For 12 crystals that contain tungsten, the Poisson's ratio and Young's modulus given below were calculated with PBEsol using the unnamed code.

```
crystal           Poisson's ratio  Young's modulus (GPa)
VW2MoC4 (Pmm2)               0.24                    578
Ta2WCN2 (Pm)                 0.27                    466
WMoB (P3m1)                  0.26                    417
TiWC (P3m1)                  0.29                    323
TaWMo2 (Cmm2)                0.31                    316
ZnWN2 (P6_3/mmc)             0.32                    311
Ta2RuW (P4/mmm)              0.32                    286
Ta2IrW (P4/mmm)              0.35                    248
W2P3N (Cm)                   0.29                    241
W5Ge3 (P6_3/mcm)             0.35                    232
Ti2TaW (F-43m)               0.37                    137
Au4W (I4/m)                  0.41                    109
```

Among these crystals the Young's modulus is highest for VW2MoC4 (578 GPa) and lowest for Au4W (109 GPa). Poisson's ratio and Young's modulus tend to move in opposite directions, a higher Poisson's ratio mostly going with a lower Young's modulus. The tendency does not hold for ZnWN2 and W2P3N: the Poisson's ratio of ZnWN2 is higher (0.32 against 0.29), while its Young's modulus is higher (311 GPa against 241 GPa). For the 3 crystals that contain carbon, the mean Young's modulus is 456 GPa, against 255 GPa for the others.